Below are calculated band gap and layer spacing for 19 sheets that contain iodine. The method throughout is rev-vdW-DF2, and the code is VASP.

```
crystal                      form  band gap (eV)  layer spacing (Å)
FeCoPI                   2 layers           0.00             5.3519
CrPI          parallel, P over Cr           0.00             6.0112
Tl2ICl                   3 layers           1.36             6.2304
TiAsI                    2 layers           0.25             6.2925
Mg3ICl5                  2 layers           4.69             6.2951
MoPI                     2 layers           0.00             6.3252
TlI                      3 layers           2.15             6.4590
TlAuI4                   2 layers           0.27             6.4697
NiI2                     3 layers           0.00             6.5392
CoNiAsI                  2 layers           0.00             6.5697
LiFeI4                   2 layers           0.00             6.6523
GeIBr         parallel, I over Ge           1.91             6.6695
MnI2                     3 layers           0.87             6.7962
MgZnI4                   2 layers           1.92             6.8151
Sn2SbS2I3                2 layers           0.96             7.3315
FeI2           parallel, I over I           0.00             7.3488
Cr2SbIBr2                2 layers           0.00             7.8399
Ag2IBr     turned 180°, I over Br           1.12             7.8767
La2GeI2                  3 layers           0.37            10.7750
```

Of all the entries, La2GeI2 has the largest layer spacing, at 10.7750 Å, and FeCoPI has the smallest, at 5.3519 Å. Knowing the band gap of a crystal here does not tell you much about its layer spacing.